The table gives Fermi velocity, lattice parameter a and formation energy for 9 crystals with the rock-salt structure, calculated with r2SCAN in GPAW. Mean atomic mass is taken from the formula rather than calculated.

| crystal | mean atomic mass (u) | mean Fermi velocity (×10⁵ m/s) | a (Å) | formation energy (eV/atom) |
|---|---|---|---|---|
| InAs | 94.87 | 8.003 | 5.68 | −0.1664 |
| PtSb | 158.42 | 12.134 | 5.50 | −0.3154 |
| VCl | 43.20 | 3.927 | 5.35 | −0.2915 |
| ZrS | 61.64 | 8.084 | 5.22 | −1.5966 |
| GaP | 50.35 | 8.149 | 5.13 | −0.0372 |
| CuSe | 71.26 | 8.305 | 5.11 | −0.1175 |
| CoSi | 43.51 | 4.938 | 4.64 | 0.3167 |
| WN | 98.92 | 8.235 | 4.33 | 0.3076 |
| BP | 20.89 | 11.710 | 4.33 | 0.7305 |

A higher formation energy tends to go with a smaller lattice parameter a, though not in every case. One exception: InAs has a higher formation energy than ZrS, −0.1664 eV/atom against −1.5966 eV/atom, but a larger lattice parameter a, 5.68 Å against 5.22 Å.